# Computed formation energy and minimum direct gap for a set of crystals of space group F-43m

This table lists 8 crystals of space group F-43m together with their formation energy and minimum direct gap, each computed with LDA as implemented in VASP 6.6.1.

| crystal | formation energy (eV/atom) | minimum direct gap (eV) |
|---|---|---|
| BaSrZrHfO6 | -3.727 | 3.4 |
| BaNaZrTaO6 | -3.330 | 2.6 |
| KCaHfNbO6 | -3.311 | 2.5 |
| BaNaZrNbO6 | -3.270 | 2.3 |
| CaLiHfNbO6 | -3.218 | 2.5 |
| Sc4GaCuO8 | -3.178 | 0.4 |
| NaZrNbPbO6 | -2.819 | 2.5 |
| BaNaZrBiO6 | -2.548 | 1.6 |

Values of the formation energy range from -3.727 eV/atom for BaSrZrHfO6 to -2.548 eV/atom for BaNaZrBiO6. The formation energy and the minimum direct gap broadly move in opposite directions: where the former is higher, the latter is usually smaller. Comparing NaZrNbPbO6 with BaNaZrNbO6 illustrates a departure from the trend. With a formation energy of -2.819 eV/atom against -3.270 eV/atom, NaZrNbPbO6 might be expected to follow the pattern, yet its minimum direct gap of 2.5 eV is larger than the 2.3 eV found for BaNaZrNbO6. CaLiHfNbO6 and Sc4GaCuO8 have nearly the same formation energy (-3.218 eV/atom and -3.178 eV/atom) but clearly different values of the minimum direct gap (2.5 eV and 0.4 eV). A mean formation energy of -3.419 eV/atom is obtained for the 3 crystals that contain hafnium, as opposed to -3.029 eV/atom for the rest of the set.